# Table of mean nearest-neighbour distance and formation energy for crystals of space group P4/mmm

Below are 10 crystals of space group P4/mmm. The mean nearest-neighbour distance and formation energy in the table come from r2SCAN calculations run in VASP.

```
crystal,mean nearest-neighbour distance (Å),formation energy (eV/atom)
WGeO4,2.10,-1.54
Ge2SnO3,2.14,-0.70
LaAl2BiO6,2.04,-2.97
TiAl5CoW,2.64,-0.19
SrZrTi2O6,2.07,-3.09
NaPb,3.34,-0.23
CsLaGe2O6,2.10,-2.18
Ge3SnTe4,2.98,-0.04
In2Ag3Sn,3.05,0.06
Cd7Sb,3.13,0.07
```

The extremes of the formation energy are Cd7Sb at 0.07 eV/atom and SrZrTi2O6 at -3.09 eV/atom. There is a tendency for the formation energy to be higher where the mean nearest-neighbour distance is larger. The trend breaks for NaPb and Ge3SnTe4. Although NaPb has the larger mean nearest-neighbour distance of the two (3.34 Å and 2.98 Å), its formation energy is lower, at -0.23 eV/atom against -0.04 eV/atom. The 5 crystals that contain oxygen have a mean formation energy of -2.10 eV/atom, against -0.07 eV/atom for the rest. Ge2SnO3 and CsLaGe2O6 have nearly the same mean nearest-neighbour distance (2.14 Å and 2.10 Å), but clearly different formation energies: -0.70 eV/atom and -2.18 eV/atom.